This table covers 8 films with (11-20) faces. For each crystal it gives the mean nearest-neighbour distance and surface energy. The values come from calculations with PET-MAD-S 1.6+D3(BJ), run in UPET.

| crystal | crystal structure | film | mean nearest-neighbour distance (Å) | surface energy (J/m²) |
|---|---|---|---|---|
| Al4C3(11-20) | R-3m | 8.3 Å | 1.9463 | 2.3 |
| InN(11-20) | wurtzite | 5.3 Å | 2.0848 | 1.7 |
| ScInPN(11-20) | R3m | 5.6 Å | 2.1587 | 1.1 |
| AlInP2(11-20) | R3m | 12.1 Å | 2.3855 | 0.9 |
| Al4GaSb5(11-20) | R3m | 8.8 Å | 2.6453 | 0.8 |
| ZnCd2Te3(11-20) | P3m1 | 4.6 Å | 2.6674 | 0.3 |
| GaInSb2(11-20) | R3m | 6.8 Å | 2.6811 | 0.6 |
| Na6BiSb(11-20) | P-6m2 | 8.0 Å | 3.0373 | 0.5 |

- Al4C3(11-20) has the highest surface energy in the table, at 2.3 J/m². ZnCd2Te3(11-20) has the lowest, at 0.3 J/m².
- As a rule, a larger mean nearest-neighbour distance goes with a lower surface energy in this table.
- Compare GaInSb2(11-20) with ZnCd2Te3(11-20). The mean nearest-neighbour distance is larger for GaInSb2(11-20) (2.6811 Å against 2.6674 Å). The surface energy is higher for GaInSb2(11-20) (0.6 J/m² against 0.3 J/m²). This runs against the tendency.
- Of the crystals in the table, 3 contain antimony. For these, the surface energy averages 0.6 J/m². For the rest, it averages 1.3 J/m².